# Minimum direct gap and ionisation energy of films with (11-20) faces from calculation

Below are the calculated minimum direct gap and ionisation energy of 7 films with (11-20) faces. All values come from PBE calculations in VASP 6.6.1.

```
crystal	crystal structure	film	minimum direct gap (eV)	ionisation energy (eV)
InN(11-20)	wurtzite	9.0 Å	0.421	5.342
InBBiAs(11-20)	R3m	8.3 Å	0.516	4.434
Ga2S3(11-20)	R-3c	9.3 Å	0.695	6.319
CaTiTeO2(11-20)	P3m1	5.5 Å	0.875	4.342
AlN(11-20)	P6_3/mmc	5.0 Å	1.959	5.089
ScAlN2(11-20)	P3m1	6.7 Å	2.192	4.366
MgTiO3(11-20)	R-3	7.6 Å	2.809	6.811
```

For these crystals, the ionisation energy and the minimum direct gap appear unrelated. For InBBiAs(11-20) and ScAlN2(11-20), the ionisation energy is 4.434 eV and 4.366 eV, nearly the same, whereas the minimum direct gap is 0.516 eV and 2.192 eV.